Summary of minimum direct gaps for crystals that contain nitrogen

Calculations with PBE+D3 in Quantum ESPRESSO were carried out for 21 crystals that contain nitrogen, and the resulting minimum direct gaps are collected below. All calculations were performed on structures relaxed with PBE. The column of mean atomic mass is derived from the chemical formula alone.

| crystal | structure | minimum direct gap (eV) | mean atomic mass (u) |
|---|---|---|---|
| Sn3N4 | I-43d | 0.250 | 59 |
| AlIn5N6 | R3 | 0.221 | 57 |
| GaIn2N3 | Cmc2_1 | 0.201 | 57 |
| GaInN2 | P3m1 | 0.211 | 53 |
| Si2PbN4 | Cc | 0.968 | 46 |
| GaN | wurtzite | 1.748 | 42 |
| Ge2N2O | Cmc2_1 | 2.641 | 38 |
| Al2GaInN4 | Pm | 1.574 | 37 |
| MgZn2N2 | P-3m1 | 0.179 | 37 |
| SiGe5N8 | I-4 | 2.065 | 36 |
| GaAlN2 | P-4m2 | 2.655 | 31 |
| ZnSiN2 | Pna2_1 | 3.494 | 30 |
| Si2GeN4 | Cc | 3.318 | 26 |
| GaAl3N4 | P3m1 | 3.135 | 26 |
| AlN | wurtzite | 4.036 | 20 |
| MgSiN2 | Pna2_1 | 4.424 | 20 |
| Si3N4 | I-43d | 4.220 | 20 |
| Si3N4 | P6_3/m | 4.455 | 20 |
| BNO2 | Pmm2 | 0.345 | 14 |
| BN | wurtzite | 8.235 | 12 |
| BC2N | Pmm2 | 1.904 | 12 |

Crystals with a higher mean atomic mass tend to have a smaller minimum direct gap, though not without exceptions. The tendency does not hold for GaAlN2 compared with BNO2. With mean atomic mass values of 31 u and 14 u, their minimum direct gaps are 2.655 eV and 0.345 eV, so the minimum direct gap of GaAlN2 is larger. For ZnSiN2, a higher mean atomic mass is obtained than for BC2N (30 u against 12 u). Even so, the minimum direct gap of ZnSiN2 (3.494 eV) is larger than that of BC2N (1.904 eV), so this pair runs counter to the tendency as well. At the ends of the range of the minimum direct gap stand BN (8.235 eV) and MgZn2N2 (0.179 eV).